Ionisation energy and minimum direct gap of films with (11-20) faces that contain oxygen: calculated values

The table below gives the ionisation energy and minimum direct gap of 14 films with (11-20) faces that contain oxygen, calculated with HSE06@PBE in GPAW 26.7.0. Before these calculations, the structures were relaxed with PBE.

```
crystal           crystal structure                    film  ionisation energy (eV)  minimum direct gap (eV)
LiNbO3(11-20)                   R3c                  10.4 Å                    7.84                      5.0
BaSr2MgO4(11-20)                  –  8 Å, Mg at the surface                    4.97                      3.1
Cs2O(11-20)                    R-3m                   4.2 Å                    3.14                      1.9
Al2O3(11-20)                    R-3                   9.7 Å                    8.71                      5.4
BaSrO2(11-20)                     –  8 Å, Ba at the surface                    4.10                      3.1
NaYO2(11-20)                   R-3m                   3.4 Å                    5.57                      4.1
ZnCdO2(11-20)                  P3m1                   3.4 Å                    7.19                      2.9
LiTaO3(11-20)                   R-3                   7.9 Å                    8.17                      6.0
MgBe3O4(11-20)                 P3m1                   5.7 Å                    7.56                      5.7
LaYO3(11-20)                   P3m1                   5.7 Å                    5.01                      4.0
AlGaO3(11-20)                   R3c                   4.9 Å                    8.13                      3.5
MgZnCdO3(11-20)                P3m1                  10.1 Å                    6.79                      2.5
MgZrO3(11-20)                   R3c                   5.3 Å                    7.52                      5.8
LaAgO2(11-20)                  R-3m                   3.8 Å                    5.75                      4.2
```

There is a general tendency for the minimum direct gap to be larger where the ionisation energy is higher. An exception can be seen in ZnCdO2(11-20), whose ionisation energy (7.19 eV) is higher than that of LaYO3(11-20) (5.01 eV), while its minimum direct gap (2.9 eV) is smaller than that of LaYO3(11-20) (4.0 eV). Although the ionisation energy of LiTaO3(11-20) and that of AlGaO3(11-20) are almost equal, at 8.17 eV and 8.13 eV, their minimum direct gap differs clearly: 6.0 eV against 3.5 eV. In the table, Al2O3(11-20) has the highest ionisation energy and Cs2O(11-20) the lowest ionisation energy, with values of 8.71 eV and 3.14 eV respectively.